**Density and mean nearest-neighbour distance: results for crystals of three elements**

Below are 11 crystals of three elements with their density and mean nearest-neighbour distance. We computed them with PBEsol, using the unnamed code. Unlike the other columns, the mean atomic mass follows directly from the formula.

| crystal | structure | mean atomic mass (u) | density (g/cm³) | mean nearest-neighbour distance (Å) |
|---|---|---|---|---|
| Pt3TeO6 | R3 | 81 | 10.3 | 2.026 |
| TlBiSe2 | R-3m | 143 | 8.2 | 3.011 |
| ZnPt2Se3 | P-3m1 | 115 | 10.0 | 2.490 |
| InAlSb2 | Pmc2_1 | 96 | 5.0 | 2.700 |
| CdNi3C | Pm-3m | 60 | 9.0 | 2.061 |
| Pd6Si2Ge | P-6 | 85 | 10.0 | 2.472 |
| NbVN2 | P3m1 | 43 | 6.1 | 1.891 |
| Fe4Co3Pt | P4/mmm | 74 | 10.6 | 2.432 |
| WMoO4 | P-42_1m | 57 | 8.7 | 1.976 |
| Fe2SiGe | P-6m2 | 53 | 6.7 | 2.374 |
| NaLiO2 | P3m1 | 15 | 2.5 | 1.889 |

Crystals with a higher mean atomic mass mostly have a larger mean nearest-neighbour distance as well. Not all crystals follow this. Pt3TeO6 has a higher mean atomic mass than Fe2SiGe, 81 u against 53 u. Its mean nearest-neighbour distance, 2.026 Å, is still smaller than the 2.374 Å of Fe2SiGe. The mean nearest-neighbour distance is largest for TlBiSe2, with 3.011 Å, and smallest for NaLiO2, with 1.889 Å.